## Densities of states near the Fermi level of crystals that contain copper

We calculate the densities of states near the Fermi level of 7 crystals that contain copper with AM05, running Quantum ESPRESSO, and collect the results in this table. The crystal structures come from an earlier relaxation with PBE. We derive the mean atomic mass from the chemical formula, not from the calculations.

```
crystal    structure  DOS within 0.2 eV of the Fermi level (states/eV per atom)  mean atomic mass (u)
LaMnCu          Imma                                                        1.3                 85.80
NiCu            R-3m                                                        1.1                 61.12
Co3Cu           R-3m                                                        1.0                 60.09
Co3Cu2          P3m1                                                        0.8                 60.78
CuO         P4_2/mmc                                                        0.6                 39.77
MgCu3           Cmmm                                                        0.3                 53.74
LiScCu2O4     P4/mmm                                                        0.2                 30.37
```

The mean atomic mass and the density of states near the Fermi level tend to rise together: a higher mean atomic mass usually comes with a higher density of states near the Fermi level. The tendency does not hold for Co3Cu2 and Co3Cu. Although Co3Cu2 has a higher mean atomic mass (60.78 u, against 60.09 u for Co3Cu), its density of states near the Fermi level of 0.8 states/eV per atom is lower than the 1.0 states/eV per atom of Co3Cu. The density of states near the Fermi level ranges from 0.2 states/eV per atom for LiScCu2O4 to 1.3 states/eV per atom for LaMnCu.